Crystals that contain oxygen: shear modulus and density

The table below lists the shear modulus and density of 9 crystals that contain oxygen, all calculated with MACE-MPA-0+D3(BJ) in MACE. A word of caution: this kind of calculation says nothing about whether each crystal can actually be made, and some are known only on paper.

```
crystal     structure  shear modulus (GPa)  density (g/cm³)
AgIO4           I-42m                  5.1             5.05
MgSn5O6          Pmm2                 18.6             5.51
CsLiNb2O6          R3                 21.0             3.97
Mg4ZnCdO6          Cm                 37.6             4.08
Sc2AlAg3O6       C2/m                 54.8             5.76
ZrTeO4           Cmmm                 56.8             5.71
Al4In2WO12         P1                 58.8             5.99
YGaPbO4          I4mm                 63.5             7.88
Si2GeSnO8        Cmm2                149.2             5.55
```

The density ranges from 3.97 g/cm³ for CsLiNb2O6 up to 7.88 g/cm³ for YGaPbO4. On the whole, shear modulus and density rise together here. Where the shear modulus is higher, the density is usually higher as well. For CsLiNb2O6 and AgIO4, the shear modulus is 21.0 GPa and 5.1 GPa, and the density is 3.97 g/cm³ and 5.05 g/cm³. Here the crystal with the higher shear modulus has the lower density, against the tendency. Mg4ZnCdO6 and MgSn5O6 are also an exception. The shear modulus of Mg4ZnCdO6 (37.6 GPa) is higher than that of MgSn5O6 (18.6 GPa), and still the density of Mg4ZnCdO6 (4.08 g/cm³) is lower than the 5.51 g/cm³ of MgSn5O6.